I ran PBE calculations in VASP for 11 crystals that contain zirconium, and the table gives the resulting c-axis product of resistivity and mean free path and volume per atom.

| crystal | structure | c-axis product of resistivity and mean free path (×10⁻¹⁶ Ω m²) | volume per atom (Å³) |
|---|---|---|---|
| ZrTi2N3 | P-3m1 | 7.26 | 10.5 |
| ZrTiC2 | R-3m | 23.19 | 11.6 |
| ZrBe5 | R32 | 21.95 | 11.7 |
| ZrHfCN | P4/mmm | 10.73 | 12.3 |
| Zr2TaC3 | I4/mmm | 12.82 | 12.4 |
| ZrCo2Si2 | I4/mmm | 8.48 | 13.5 |
| ZrPdRuSi2 | I-4m2 | 8.93 | 15.7 |
| ZrVSi2 | R-3m | 14.91 | 16.8 |
| ZrMoSi2 | R-3m | 36.05 | 17.5 |
| ZrWSi2 | P-6m2 | 12.36 | 17.5 |
| ZrHf | P-6m2 | 17.98 | 22.9 |

The volume per atom did not follow the c-axis product of resistivity and mean free path in any clear way here.